For 12 crystals of space group P2_13 that contain silicon, the table gives the density and lattice parameter a as we calculate them with r2SCAN, using VASP 6.6.1. We take the mean atomic mass from the formula, not from the calculations.

| crystal | density (g/cm³) | a (Å) | mean atomic mass (u) |
|---|---|---|---|
| PdSi | 7.9 | 4.842 | 67.25 |
| MoSi | 7.2 | 4.860 | 62.02 |
| CrSi | 5.6 | 4.557 | 40.04 |
| NiSi | 6.5 | 4.466 | 43.39 |
| RhSi | 8.5 | 4.686 | 65.50 |
| IrSi | 13.7 | 4.740 | 110.15 |
| CoSi | 6.9 | 4.384 | 43.51 |
| FeSi | 6.5 | 4.405 | 41.97 |
| RuSi | 8.2 | 4.708 | 64.58 |
| BaPtSi | 8.0 | 6.677 | 120.17 |
| OsSi | 13.4 | 4.765 | 109.16 |
| PtSi | 12.3 | 4.934 | 111.58 |

- BaPtSi has the largest lattice parameter a in the table, 6.677 Å, and CoSi has the smallest lattice parameter a, 4.384 Å.
- We see lattice parameter a and mean atomic mass move together in most rows: a crystal with a larger lattice parameter a usually has a higher mean atomic mass.
- MoSi and IrSi go against this tendency: MoSi has the larger lattice parameter a (4.860 Å against 4.740 Å), yet its mean atomic mass is lower, 62.02 u against 110.15 u.
- The comparison of CrSi with CoSi gives a further exception. Although CrSi has the larger lattice parameter a, with 4.557 Å against 4.384 Å, its mean atomic mass (40.04 u) is lower than the value for CoSi (43.51 u).
- We find nearly the same lattice parameter a for RuSi and OsSi, 4.708 Å and 4.765 Å, while their values of mean atomic mass, 64.58 u and 109.16 u, differ clearly.
- Going down the group in the series CoSi 4.384 Å, RhSi 4.686 Å, IrSi 4.740 Å, the lattice parameter a increases at every step.